## Comparison of crystals that contain ruthenium by transverse speed of sound, elastic constant C44 and density

We calculated the transverse speed of sound, elastic constant C44 and density for 16 crystals that contain ruthenium using MACE-MPA-0 in MACE, and the results are gathered in the table.

| crystal | transverse speed of sound (km/s) | C44 (GPa) | density (g/cm³) |
|---|---|---|---|
| ThRu2 (cubic Laves) | 1.00 | 13 | 12.713 |
| CuPtRuMo9 (P4mm) | 1.73 | 53 | 11.079 |
| Ni2Ir3RuSi3 (P3m1) | 1.81 | 38 | 11.247 |
| ZrNbRu2 (P4/mmm) | 1.98 | 42 | 9.491 |
| AlRu2W (Heusler) | 2.65 | 135 | 12.041 |
| CoNiRuSi6 (I4mm) | 2.73 | 71 | 5.170 |
| NiCu2Ru (R3m) | 2.75 | 66 | 9.624 |
| ZrRu (CsCl type) | 2.85 | 57 | 9.070 |
| TiAlRu (I4mm) | 3.26 | 81 | 6.559 |
| Sr2FeRuO6 (Fm-3m) | 3.57 | 69 | 5.668 |
| Sr2ZrRuO6 (P4/mmm) | 3.64 | 61 | 5.584 |
| Sc2AlRuO6 (R-3) | 3.68 | 68 | 4.857 |
| RuSi (P2_13) | 3.77 | 149 | 8.148 |
| Sr3Zr2RuO9 (P4/mmm) | 3.81 | 64 | 5.403 |
| IrRu5 (R32) | 4.03 | 196 | 13.820 |
| Al2CoRu (P4mm) | 4.05 | 120 | 7.016 |

Of all entries, IrRu5 has the highest elastic constant C44 (196 GPa) and ThRu2 has the lowest elastic constant C44 (13 GPa). Crystals with a higher elastic constant C44 tend to have a higher transverse speed of sound as well, though the trend has exceptions. AlRu2W runs against this trend. Its elastic constant C44 is higher than that of Sr3Zr2RuO9 (135 GPa against 64 GPa), yet its transverse speed of sound is lower (2.65 km/s against 3.81 km/s). CoNiRuSi6 is another exception. Its elastic constant C44 is higher than that of Sr2ZrRuO6 (71 GPa against 61 GPa), yet its transverse speed of sound, at 2.73 km/s, is lower than the 3.64 km/s of Sr2ZrRuO6.